You'll find 8 sheets that contain chlorine listed below together with their mean nearest-neighbour distance and layer spacing, each calculated with PET-OMAD-S+D3(BJ) using UPET.

```json
[
  {"crystal": "HfTi3N4Cl4", "form": "2 layers", "mean nearest-neighbour distance (Å)": 2.14, "layer spacing (Å)": 7.530},
  {"crystal": "CaCl2", "form": "turned 180°, Cl over Cl", "mean nearest-neighbour distance (Å)": 2.71, "layer spacing (Å)": 6.292},
  {"crystal": "Mg3ICl5", "form": "2 layers", "mean nearest-neighbour distance (Å)": 2.52, "layer spacing (Å)": 6.091},
  {"crystal": "MgCl2", "form": "3 layers", "mean nearest-neighbour distance (Å)": 2.48, "layer spacing (Å)": 5.700},
  {"crystal": "CdCl2", "form": "2 layers", "mean nearest-neighbour distance (Å)": 2.61, "layer spacing (Å)": 5.692},
  {"crystal": "MgCdCl4", "form": "2 layers", "mean nearest-neighbour distance (Å)": 2.51, "layer spacing (Å)": 5.687},
  {"crystal": "AlCl3", "form": "4 layers", "mean nearest-neighbour distance (Å)": 2.31, "layer spacing (Å)": 5.686},
  {"crystal": "MgCd2Cl6", "form": "3 layers", "mean nearest-neighbour distance (Å)": 2.52, "layer spacing (Å)": 5.677}
]
```

As far as this table goes, knowing the mean nearest-neighbour distance of a crystal tells you little about its layer spacing. Averaged over the 3 crystals that contain cadmium, the layer spacing is 5.685 Å. For the others it is 6.260 Å. The layer spacing is largest for HfTi3N4Cl4, at 7.530 Å, and smallest for MgCd2Cl6, at 5.677 Å.